# Table of minimum direct gap, shear modulus and Poisson's ratio for elemental crystals

LDA calculations in VASP 6.6.1 give the minimum direct gap, shear modulus and Poisson's ratio of the 6 elemental crystals listed here.

| crystal | structure | minimum direct gap (eV) | shear modulus (GPa) | Poisson's ratio |
|---|---|---|---|---|
| C | diamond | 5.61 | 539.4 | 0.0822 |
| C | I4/mmm | 4.54 | 433.2 | 0.1248 |
| Si | diamond | 2.53 | 62.9 | 0.2308 |
| S | P3_221 | 1.84 | 11.2 | 0.2891 |
| Se | P3_121 | 0.24 | 25.1 | 0.2346 |
| Se | P3_221 | 0.23 | 25.4 | 0.2315 |

The shear modulus ranges from 11.2 GPa for S to 539.4 GPa for C (diamond). There is no exception: the Poisson's ratio and the shear modulus put the crystals in opposite orders.